### Computed lattice parameter c and volume per atom of crystals of space group R-3c that contain oxygen

Here are lattice parameter c and volume per atom for 11 crystals of space group R-3c that contain oxygen. The calculations used r2SCAN and were carried out in GPAW. The mean atomic mass follows directly from the formula of each crystal.

\begin{tabular}{lrrr}
\hline
crystal & c (Å) & mean atomic mass (u) & volume per atom (Å³) \\
\hline
CdCO3 & 16.2782 & 34.5 & 11.49 \\
MnCO3 & 15.6327 & 23.0 & 10.35 \\
FeCO3 & 15.0937 & 23.2 & 9.65 \\
CdPbO3 & 14.5152 & 73.5 & 14.43 \\
ZnGeO3 & 14.3786 & 37.2 & 11.07 \\
V2O3 & 14.0628 & 30.0 & 10.12 \\
LiTaO3 & 13.6681 & 47.2 & 10.68 \\
LiNbO3 & 13.6342 & 29.6 & 10.63 \\
LaVO3 & 13.4332 & 47.6 & 12.08 \\
TeO3 & 12.9939 & 43.9 & 11.33 \\
YAlO3 & 12.6526 & 32.8 & 10.14 \\
\hline
\end{tabular}

A higher mean atomic mass tends to go with a larger volume per atom. Compare LiTaO3 with CdCO3. The mean atomic mass of LiTaO3, 47.2 u, is higher than the 34.5 u of CdCO3. The volume per atom of LiTaO3, 10.68 Å³, is smaller than the 11.49 Å³ of CdCO3. This goes against the tendency. The volume per atom ranges from 9.65 Å³ for FeCO3 to 14.43 Å³ for CdPbO3.